**Crystals that contain molybdenum and their computed minimum direct gaps**

The values of minimum direct gaps below were calculated, not measured. They cover 8 crystals that contain molybdenum and were obtained with r2SCAN in VASP 6.6.1. The crystal structures were relaxed beforehand with PBE. The formula of each crystal fixes its mean atomic mass. The calculations play no part in it.

```
crystal    structure  minimum direct gap (eV)  mean atomic mass (u)
CrMoTeO9        Amm2                     0.47                    35
MoTe2O9         Cmmm                     1.71                    41
HfMoO5        Pmn2_1                     0.97                    51
HfMoO5            Pm                     1.18                    51
HfMoO5          I4mm                     1.30                    51
Ba2CaMoO6      Fm-3m                     2.48                    51
MoSi2         P6_222                     0.67                    51
MoPbO4          Cmmm                     0.49                    61
```

For the minimum direct gap, CrMoTeO9 marks the low end of the table and Ba2CaMoO6 the high end. In these data, the minimum direct gap does not follow the mean atomic mass in any clear way.